## Computed distance to the site's neighbours and change in volume per atom of point defects in crystals that contain zinc

What you see in the table are the distance to the site's neighbours and change in volume per atom of 12 point defects in crystals that contain zinc, calculated with PBEsol using Quantum ESPRESSO.

| crystal | crystal structure | defect | mean distance to neighbours (Å) | change in volume (%) |
|---|---|---|---|---|
| MgZn2O3 | P3m1 | La-doped, cell of 36 atoms | 2.290 | 4.38 |
| ZnCuAgSiTe4 | I-4 | Ge-doped, cell of 32 atoms | 2.643 | 0.62 |
| V4Zn5 | I4/mmm | 20% In | 2.745 | 5.92 |
| HfZn2 | cubic Laves | V-doped, cell of 24 atoms | 2.986 | −1.69 |
| ZnCdO2 | P3m1 | 11.1% Sn | 2.075 | 0.54 |
| Zn2SiO4 | I-42d | Sb-doped, cell of 28 atoms | 1.978 | 5.14 |
| ZnO | wurtzite | 12.5% N | 1.927 | −0.27 |
| MgZnO2 | P3m1 | 16.7% Ga | 1.974 | 1.27 |
| MgZnCu | Imma | 25% Cd | 2.958 | −0.25 |
| MgZn5O6 | R3 | 8.33% Cl | 2.442 | 5.80 |
| ZnAl2O4 | spinel | 12.5% Si | 1.824 | 1.29 |
| MgZnSe2 | P3m1 | 16.7% Sb | 2.754 | 2.85 |

The distance to the site's neighbours spans from 1.824 Å for ZnAl2O4 with 12.5% Si up to 2.986 Å for V-doped HfZn2. Knowing the distance to the site's neighbours of a crystal here doesn't let you guess its change in volume per atom. There is no clear pattern between them.